Using VASP, we computed the effective electron masses of 7 crystals of two elements at the PBE level. The results are listed in the table. Structural relaxation had been carried out separately with PBEsol before the properties were computed. The mean atomic mass listed in the table is not a calculated quantity but follows directly from the chemical formula.

```
crystal	structure	mean atomic mass (u)	electron mass (mₑ)
ZnTe	P6_3mc	96.5	0.093
Sn3N4	Fd-3m	58.9	0.094
Sn3N4	I-43d	58.9	0.100
RuAs4	P-1	80.2	0.403
SiO2	P4_32_12	20.0	0.540
BeF2	P3_121	15.7	0.658
ZrO2	P4_2/nmc	41.1	0.785
```

- With an effective electron mass of 0.785 mₑ, ZrO2 stands at the upper end of the range, while ZnTe, at 0.093 mₑ, marks the lower end.
- A higher mean atomic mass is, for most of the crystals, accompanied by a smaller effective electron mass.
- This trend is not without exceptions. RuAs4 has a higher mean atomic mass than Sn3N4 (Fd-3m) (80.2 u against 58.9 u), yet its effective electron mass is larger (0.403 mₑ against 0.094 mₑ).